A table of lattice parameter c, volume per atom and lattice parameter b for crystals of space group P2/m that contain nitrogen

For each of 6 crystals of space group P2/m that contain nitrogen, the table shows the lattice parameter c, volume per atom and lattice parameter b. These are calculated values (GFN1-xTB, tblite).

```
crystal  c (Å)  volume per atom (Å³)  b (Å)
Ti7MoN8   9.88                  9.23   2.95
HfTi7N8   9.79                  9.25   2.99
ZrTi7N8   9.76                  9.21   3.00
Ti6CN5    7.29                  9.30   2.97
HfTi5N6   7.23                  9.28   3.00
V6CN5     7.04                  8.38   2.87
```

By lattice parameter c, Ti7MoN8 comes out on top with 9.88 Å and V6CN5 at the bottom with 7.04 Å. In this set, the lattice parameter c and the lattice parameter b seem to vary independently of each other.